Listed below are the minimum direct gap, Debye temperature, bulk modulus and mean nearest-neighbour distance of 11 crystals of three elements. All values were calculated with r2SCAN+D3(BJ) in GPAW.

```
crystal          structure  minimum direct gap (eV)  elastic Debye temperature (K)  bulk modulus (GPa)  mean nearest-neighbour distance (Å)
CsPbI3    cubic perovskite                    1.577                         118.96                  18                               3.4038
CsPbBr3   cubic perovskite                    1.896                         138.40                  22                               3.1914
CsPbCl3   cubic perovskite                    2.302                         164.37                  26                               3.0483
LiInS2               I-42d                    2.746                         267.47                  43                               2.4298
ZnHgSe2             P6_3mc                    0.344                         190.20                  58                               2.4914
Cd2SeS               P-4m2                    1.239                         193.71                  59                               2.5734
LiZnAs        half-Heusler                    1.340                         407.09                  63                               2.5380
ZnHgS2              P6_3mc                    0.888                         226.47                  68                               2.3712
AlGa2As3             I-4m2                    1.472                         365.41                  78                               2.4469
AlBP2                  R3m                    1.847                         718.63                 111                               2.0788
GaBP2                P-4m2                    0.957                         638.24                 123                               2.1109
```

- In the table, the highest Debye temperature belongs to AlBP2 (718.63 K) and the lowest Debye temperature to CsPbI3 (118.96 K).
- In general, the Debye temperature is higher for crystals whose bulk modulus is higher.
- Against this tendency, Cd2SeS has a higher bulk modulus than LiInS2 (59 GPa and 43 GPa) and still a lower Debye temperature (193.71 K and 267.47 K).
- Crystals that contain lead (3 in the table) average 140.58 K in Debye temperature, the others 375.90 K.